The elastic constant C13, shear modulus and maximum zone-centre phonon frequency without LO shift given here for 11 crystals that contain oxygen come from PET-OMat-S calculations in UPET 0.3.1.

```json
[
  {"crystal": "CdCo2O3", "structure": "I-4m2", "C13 (GPa)": 104.8, "shear modulus (GPa)": 26.2, "max. phonon at Γ, no LO shift (cm⁻¹)": 480.3},
  {"crystal": "BaCaMn2O6", "structure": "P4/mmm", "C13 (GPa)": 71.1, "shear modulus (GPa)": 67.7, "max. phonon at Γ, no LO shift (cm⁻¹)": 529.4},
  {"crystal": "CrCuSn2O6", "structure": "R3", "C13 (GPa)": 88.1, "shear modulus (GPa)": 69.5, "max. phonon at Γ, no LO shift (cm⁻¹)": 590.0},
  {"crystal": "SrNi2O6", "structure": "P-31m", "C13 (GPa)": 69.9, "shear modulus (GPa)": 34.3, "max. phonon at Γ, no LO shift (cm⁻¹)": 592.8},
  {"crystal": "Ni3SeO6", "structure": "R3", "C13 (GPa)": 91.9, "shear modulus (GPa)": 81.7, "max. phonon at Γ, no LO shift (cm⁻¹)": 626.2},
  {"crystal": "Y3VO6", "structure": "P-62m", "C13 (GPa)": 63.0, "shear modulus (GPa)": 27.8, "max. phonon at Γ, no LO shift (cm⁻¹)": 630.3},
  {"crystal": "FeNi2TeO6", "structure": "R3", "C13 (GPa)": 92.0, "shear modulus (GPa)": 72.4, "max. phonon at Γ, no LO shift (cm⁻¹)": 636.3},
  {"crystal": "Ca2TiNiO6", "structure": "P4/mmm", "C13 (GPa)": 72.3, "shear modulus (GPa)": 86.4, "max. phonon at Γ, no LO shift (cm⁻¹)": 726.0},
  {"crystal": "Sr2TaVO6", "structure": "P4/mmm", "C13 (GPa)": 80.7, "shear modulus (GPa)": 77.5, "max. phonon at Γ, no LO shift (cm⁻¹)": 791.5},
  {"crystal": "OsTcO6", "structure": "P4/mmm", "C13 (GPa)": 52.1, "shear modulus (GPa)": 119.1, "max. phonon at Γ, no LO shift (cm⁻¹)": 809.5},
  {"crystal": "La2ZnSiO6", "structure": "P4/mmm", "C13 (GPa)": 107.3, "shear modulus (GPa)": 83.6, "max. phonon at Γ, no LO shift (cm⁻¹)": 870.3}
]
```

OsTcO6 has the highest shear modulus in the table (119.1 GPa), CdCo2O3 the lowest shear modulus (26.2 GPa). Where the maximum zone-centre phonon frequency without LO shift is higher, the shear modulus is mostly higher as well. Y3VO6 is an exception: its maximum zone-centre phonon frequency without LO shift is higher than that of CrCuSn2O6 (630.3 cm⁻¹ against 590.0 cm⁻¹), yet its shear modulus is lower (27.8 GPa against 69.5 GPa). Likewise, the maximum zone-centre phonon frequency without LO shift of FeNi2TeO6 is higher than that of Ni3SeO6 (636.3 cm⁻¹ against 626.2 cm⁻¹), while its shear modulus is lower (72.4 GPa against 81.7 GPa). These calculations say nothing about whether every crystal listed can be made. Some of them exist only on paper.